Values of formation energy, Young's modulus and bulk modulus in crystals of space group Cmc2_1

For 11 crystals of space group Cmc2_1, the formation energy, Young's modulus and bulk modulus given below were calculated with PBE using VASP 6.6.1.

```
crystal  formation energy (eV/atom)  Young's modulus (GPa)  bulk modulus (GPa)
CsKTe3                        -0.72                     15                  11
CsKSe3                        -0.82                     16                  12
Si2As2O                       -0.68                     67                  32
Si2P2O                        -0.80                     83                  38
GaIn2P3                       -0.28                     92                  65
Al3As2P                       -0.53                    103                  72
Al3AsP2                       -0.58                    109                  76
Ge2N2O                        -0.54                    144                  80
Ti2N2O                        -1.85                     80                 101
Si2N2O                        -1.64                    229                 132
Al3PN2                        -1.02                    203                 141
```

Si2N2O shows the highest Young's modulus in the table (229 GPa), while CsKTe3 shows the lowest Young's modulus (15 GPa). In most pairs of crystals, the one whose bulk modulus is higher also has the higher Young's modulus. Take Ti2N2O and Al3As2P. The bulk modulus of Ti2N2O is higher, 101 GPa against 72 GPa, but its Young's modulus, 80 GPa, is lower than that of Al3As2P, 103 GPa.